The table gives the distance to the site's neighbours and change in volume per atom calculated for 10 point defects in crystals that contain indium. The calculations were performed with VASP 6.6.1 at the PBEsol level.

```
crystal      crystal structure                      defect  mean distance to neighbours (Å)  change in volume (%)
GaInO3                     R32                    12.5% Zn                            2.137                -1.145
Ga2InCuO4                P-6m2   P-doped, cell of 32 atoms                            2.212                 3.900
Ga2InAs2P                 Imm2  Ge-doped, cell of 30 atoms                            2.482                 0.813
Ga2In2AsP3                  Pm                    12.5% Cd                            2.540                 1.086
AlGa3In2Sb6               P3m1  Cd-doped, cell of 36 atoms                            2.740                -0.977
InP                  rock salt  Pb-doped, cell of 32 atoms                            2.829                 1.084
GaInSb2                   P3m1                    5.56% Te                            2.848                 1.133
MgInBr3                   Pnma                    4.17% Te                            2.871                 0.100
GaIn5Sb6                    Pm                      10% Sn                            2.880                 0.972
In2Ag9Sn                 P-3m1                      25% Hg                            2.934                -0.111
```

Within this set, the distance to the site's neighbours and the change in volume per atom appear to be unrelated. The largest change in volume per atom in the table is found for P-doped Ga2InCuO4 (3.900 %), and the smallest for GaInO3 with 12.5% Zn (-1.145 %).